## Computed elastic constant C11 and elastic constant C33 for crystals that contain silver

The table below lists the elastic constant C11 and elastic constant C33 of 16 crystals that contain silver, all calculated with SevenNet-l3i5 in SevenNet.

\begin{tabular}{lrr}
\hline
crystal & C11 (GPa) & C33 (GPa) \\
\hline
Y6ZnAg (P-6m2) & 49.4 & 62 \\
AgSbTeSe (P3m1) & 63.9 & 80 \\
Zr3Al3Ag2Pd (P-62m) & 149.4 & 141 \\
AlAgPtIr (P4mm) & 241.4 & 195 \\
LiTlAg2 (I4/mmm) & 62.7 & 67 \\
Li3Ag (P6\_3/mmc) & 35.4 & 47 \\
LiTaNbAgO6 (R3) & 153.8 & 167 \\
V2GaAg4Si (R-3m) & 150.1 & 157 \\
Ga4AgPt (P4/mmm) & 87.3 & 63 \\
Al7Co4Ag3 (P3m1) & 159.3 & 210 \\
NiAg (R-3m) & 222.7 & 200 \\
Zr4Ti4CdAg3 (I4mm) & 136.1 & 156 \\
CaAg2P2 (I4/mmm) & 100.1 & 104 \\
TaNbAg2O6 (R3) & 185.5 & 187 \\
Al3NiAg (P3m1) & 176.8 & 157 \\
AgAuSn2 (P3m1) & 75.2 & 87 \\
\hline
\end{tabular}

The highest elastic constant C11 in the table belongs to AlAgPtIr (241.4 GPa), the lowest to Li3Ag (35.4 GPa). The elastic constant C33 and the elastic constant C11 go roughly hand in hand: a higher elastic constant C33 usually comes with a higher elastic constant C11. AgSbTeSe and Ga4AgPt show that the rule can fail. The elastic constant C33 is higher for AgSbTeSe (80 GPa) than for Ga4AgPt (63 GPa), whereas the elastic constant C11 is lower for AgSbTeSe (63.9 GPa) than for Ga4AgPt (87.3 GPa). Another case of this kind is Al7Co4Ag3 compared with AlAgPtIr. Although the elastic constant C33 of Al7Co4Ag3 (210 GPa) is higher than that of AlAgPtIr (195 GPa), the elastic constant C11 of Al7Co4Ag3 (159.3 GPa) is lower than that of AlAgPtIr (241.4 GPa). The mean elastic constant C11 is 181.7 GPa for the 4 crystals that contain aluminium and 110.2 GPa for all other crystals in the table.